## Computed densities of states near the Fermi level of selected crystals of space group I4/mmm

For 6 crystals of space group I4/mmm, the densities of states near the Fermi level were calculated with FLEUR MaX-R8.1 at the WC level and are given in the table. Structural relaxation had been carried out beforehand with PBEsol. Unlike the other columns, the mean atomic mass is not calculated but taken from the formula.

```
crystal,mean atomic mass (u),DOS within 0.2 eV of the Fermi level (states/eV per atom)
BaRh2P2,81.02,0.63
Ti3CN2,30.60,0.35
CaRh2P2,61.57,0.57
Ag2PdH2,64.84,0.18
SrRh2P2,71.08,0.59
ZrCo2Si2,53.05,0.50
```

A higher mean atomic mass usually goes together with a higher density of states near the Fermi level in this table. Ag2PdH2 has a higher mean atomic mass than ZrCo2Si2 (64.84 u against 53.05 u), but its density of states near the Fermi level is lower (0.18 states/eV per atom against 0.50 states/eV per atom). The density of states near the Fermi level increases steadily along CaRh2P2 0.57 states/eV per atom, SrRh2P2 0.59 states/eV per atom, BaRh2P2 0.63 states/eV per atom, in which a single element is replaced by the heavier members of its group.